## Work function and density of states near the Fermi level of films with (0001) faces that contain silicon

Calculations with LDA in SIESTA 5.4.2 provided the work function and density of states near the Fermi level of the 6 films with (0001) faces that contain silicon in the table. All crystal structures were relaxed beforehand with PBEsol.

```
crystal       crystal structure                    film  work function (eV)  DOS within 0.2 eV of the Fermi level (states/eV per atom)
TaSiAs(0001)                  –  9 Å, As at the surface               4.567                                                        0.3
TaSi2(0001)                   –  9 Å, Si at the surface               4.265                                                        0.8
VSi2(0001)               P6_222                   8.4 Å               4.206                                                        1.0
NbSi2(0001)              P6_222                   6.6 Å               4.146                                                        0.9
TaAlSi(0001)                  –  9 Å, Al at the surface               4.125                                                        0.5
TaSiSn(0001)                  –  9 Å, Sn at the surface               3.876                                                        0.7
```

Within this table, the work function cannot be inferred from the density of states near the Fermi level. The two show no clear trend. With 4.567 eV, the work function of TaSiAs(0001) is the largest in the set. With 3.876 eV, that of TaSiSn(0001) is the smallest.